With PBE0 in the unnamed plane-wave code, the band gaps were calculated for 10 crystals that contain boron. The table collects the results. Before these calculations, the crystal structures had been relaxed with PBE. The mean atomic mass is not a result of the calculations. It follows directly from the chemical formula.

| crystal | structure | band gap (eV) | mean atomic mass (u) |
|---|---|---|---|
| BN | zinc blende | 6.5 | 12.41 |
| AlB3N4 | P-43m | 5.7 | 14.43 |
| AlBN2 | P-4m2 | 5.1 | 16.45 |
| Al3BN4 | P-43m | 5.3 | 18.47 |
| Sc3BN4 | R-3m | 1.8 | 25.21 |
| Al3Ga2BN6 | Cm | 5.3 | 26.27 |
| Y2Al3BN6 | Cm | 4.0 | 29.47 |
| Al3In2BN6 | Cm | 3.5 | 33.79 |
| AlIn2BN4 | Cm | 2.4 | 40.43 |
| BAs | zinc blende | 2.5 | 42.87 |

A higher mean atomic mass usually comes with a smaller band gap in this table, with some exceptions. Not every pair follows this. Al3In2BN6 has a higher mean atomic mass than Sc3BN4, 33.79 u against 25.21 u, yet its band gap is larger: 3.5 eV against 1.8 eV. Not all of the crystals here are known to be makeable, and calculations like these cannot show it. Some exist only on paper.